**Calculated lattice parameter a and minimum optical phonon frequency of crystals with the Heusler structure**

The table lists 11 crystals with the Heusler structure with their lattice parameter a and minimum optical phonon frequency. We calculate all values with PET-OMat-S in UPET.

| crystal | a (Å) | min. optical phonon at Γ (cm⁻¹) |
|---|---|---|
| AlCo2Ru | 5.8416 | 194.39 |
| TiCo2Hg | 6.0736 | 171.69 |
| Al2CoCu | 5.8320 | 151.15 |
| AlRu2W | 6.1232 | 149.34 |
| Ga2CoCu | 5.8937 | 121.41 |
| MgZn2Cu | 6.1905 | 119.88 |
| AgPd2Ge | 6.3458 | 108.81 |
| In2CoCu | 6.3606 | 96.11 |
| Ac2ZnGe | 7.7898 | 87.98 |
| MgCdAg2 | 6.7192 | 85.01 |
| TaNbAl2 | 6.4593 | 64.28 |

The minimum optical phonon frequency of AlCo2Ru is 194.39 cm⁻¹. This is the highest value here. The lowest value belongs to TaNbAl2, at 64.28 cm⁻¹. As a rule, a larger lattice parameter a comes with a lower minimum optical phonon frequency. The rule is a tendency, not a law.

An exception is Ac2ZnGe against TaNbAl2: Ac2ZnGe has the larger lattice parameter a of the two (7.7898 Å against 6.4593 Å), yet its minimum optical phonon frequency of 87.98 cm⁻¹ is higher than that of TaNbAl2 (64.28 cm⁻¹). Go down the group in the series Al2CoCu 151.15 cm⁻¹, Ga2CoCu 121.41 cm⁻¹, In2CoCu 96.11 cm⁻¹. The minimum optical phonon frequency goes down step by step.